This table gives calculated values of the lattice parameter b and Young's modulus for 12 crystals of space group Pnnm, with every calculation done in CP2K 2026.2 at the PBE level.

```
crystal  b (Å)  Young's modulus (GPa)
OsP2      5.92                    387
FeP2      5.65                    363
RuP2      5.93                    338
FeS2      5.43                    293
OsAs2     6.27                    290
FeAs2     6.02                    264
RuAs2     6.26                    255
OsSe2     6.03                    230
RuSe2     6.04                    204
RuSb2     6.79                    189
PtAs2     6.09                    175
IrTe2     6.56                     99
```

There is a tendency in the table for a larger lattice parameter b to go together with a lower Young's modulus, even if not every crystal fits it. Not all crystals fit this pattern, as the case of OsAs2 and OsSe2 shows: the lattice parameter b of OsAs2 is larger (6.27 Å against 6.03 Å), while its Young's modulus is higher (290 GPa against 230 GPa).